The table lists the maximum gap near the Fermi level and outward shift of the neighbours of 13 point defects in crystals that contain sulfur, calculated with PBE in GPAW 26.7.0.

| crystal | crystal structure | defect | max. gap near the Fermi level (eV) | mean outward shift of neighbours (Å) |
|---|---|---|---|---|
| Pt4SeS7 | – | Pt vacancy (next to 6 S), sheet, cell of 35 atoms | 0.999 | 0.269 |
| Zn3CdS4 | P3m1 | Cd-on-S antisite (site 1 of 4), cell of 32 atoms | 1.206 | 0.221 |
| ZnHgS2 | P3m1 | Hg-on-Zn antisite, cell of 36 atoms | 0.370 | 0.182 |
| Zn2SeS | P-4m2 | Se-on-S antisite, cell of 32 atoms | 1.493 | 0.090 |
| RbYS2 | R-3m | S vacancy, cell of 27 atoms | 2.091 | 0.063 |
| AlGaS3 | C2/m | Ga-on-Al antisite, cell of 30 atoms | 1.382 | 0.038 |
| WSeS | – | W vacancy, sheet, cell of 35 atoms | 0.660 | 0.033 |
| Li4SiGeS6 | Cm | Li vacancy (site 1 of 2), cell of 35 atoms | 2.152 | -0.056 |
| Ga2Se2S | P1 | S vacancy (site 2 of 2), cell of 29 atoms | 1.344 | -0.064 |
| Zn2TeS | P-4m2 | Zn vacancy, cell of 31 atoms | 0.967 | -0.108 |
| ZnHgTeS | R3m | Hg vacancy, cell of 27 atoms | 0.376 | -0.118 |
| GaInS2 | – | S vacancy (next to 3 Ga), sheet, cell of 35 atoms | 0.783 | -0.191 |
| ZnS | wurtzite | S vacancy, −1% biaxial strain in the (0001) plane, cell of 35 atoms | 2.075 | -0.216 |

The largest maximum gap near the Fermi level belongs to the Li vacancy in Li4SiGeS6 and the smallest maximum gap near the Fermi level to the Hg-on-Zn antisite in ZnHgS2. In this set, knowing the outward shift of the neighbours gives no useful indication of the maximum gap near the Fermi level.